This screening covers 13 crystals that contain scandium. For each crystal, the Poisson's ratio, mean nearest-neighbour distance, bulk modulus and Debye temperature were computed at the MACE-MPA-0 level using MACE 0.3.16.

```
crystal        structure  Poisson's ratio  mean nearest-neighbour distance (Å)  bulk modulus (GPa)  elastic Debye temperature (K)
Sc2TeS2             Immm           0.2138                                 2.64               42.76                            321
HoScSb2             R-3m           0.2435                                 2.99               63.52                            262
Sc2PdPtSb2         P-4m2           0.3176                                 2.75              104.03                            276
ScIn5N6             Pmm2           0.3234                                 2.16              111.39                            358
Y2ScAu3O6           C2/m           0.3599                                 2.10              115.44                            284
ScAlInN3              Cc           0.3171                                 1.98              128.01                            472
ScGa2N3               Cm           0.2971                                 1.98              130.01                            500
Sc2TiGeO7             Cm           0.3338                                 1.85              136.87                            526
ScInSiGeO7            P1           0.3262                                 1.77              138.78                            502
YScIn2N4            C2/m           0.2676                                 2.31              139.76                            478
Ba2Sc4ZrHfO12         Pm           0.3103                                 2.15              147.88                            470
ScPdIr              Imma           0.3593                                 2.76              156.45                            272
ScAl3In2N6          P3m1           0.3264                                 1.98              157.65                            516
```

Of all crystals listed, HoScSb2 has the largest mean nearest-neighbour distance (2.99 Å). ScInSiGeO7 has the smallest mean nearest-neighbour distance (1.77 Å). Crystals with a larger mean nearest-neighbour distance tend to have a lower Debye temperature. The trend is not strict.

The trend does not hold for YScIn2N4 and Y2ScAu3O6. YScIn2N4 has a larger mean nearest-neighbour distance than Y2ScAu3O6 (2.31 Å and 2.10 Å). Its Debye temperature of 478 K is still higher than the 284 K of Y2ScAu3O6. In mean nearest-neighbour distance, ScIn5N6 and Ba2Sc4ZrHfO12 are almost the same, with 2.16 Å and 2.15 Å. In Debye temperature, they differ markedly, with 358 K and 470 K. The calculations do not establish that each crystal can be made. Some of the crystals exist only on paper.